## Maximum atomic spin moment and degree of spin polarisation near the Fermi level of crystals that contain palladium

Each row is one of 10 crystals that contain palladium, with its maximum atomic spin moment and degree of spin polarisation near the Fermi level as calculated with LDA (VWN) in FLEUR MaX-R8.1. One thing to keep in mind is that the structures were relaxed beforehand with a different method, PBEsol.

```
crystal             max. spin moment of an atom (μB)  degree of spin polarisation (%)
Mn2Co2Ni3Pd (Pmm2)                             3.060                            25.38
Ni2PdPt (Cmmm)                                 0.631                            49.41
MnInPd2 (Heusler)                              3.833                            23.92
Fe2Ni3Pd3 (Pm)                                 2.711                            57.63
Fe4Co2NiPd (P4mm)                              2.756                            66.98
CoNi4Pd5 (P-6m2)                               1.925                            78.46
FeNi2Pd (P4/mmm)                               2.964                            63.33
FeCoPd (Imm2)                                  2.704                            70.53
FePd6Sb (P4/mmm)                               3.272                            45.45
Co5Pd2 (C2/m)                                  1.772                            67.84
```

Of all the crystals here, CoNi4Pd5 gives the highest degree of spin polarisation near the Fermi level, 78.46 %, and MnInPd2 the lowest degree of spin polarisation near the Fermi level, 23.92 %. On the whole, degree of spin polarisation near the Fermi level and maximum atomic spin moment pull in opposite directions, in the sense that crystals whose degree of spin polarisation near the Fermi level is higher mostly have a smaller maximum atomic spin moment. Take Fe4Co2NiPd and Ni2PdPt, though. The degree of spin polarisation near the Fermi level of Fe4Co2NiPd is higher, 66.98 % to 49.41 %, but its maximum atomic spin moment, at 2.756 μB, is larger than the 0.631 μB of Ni2PdPt.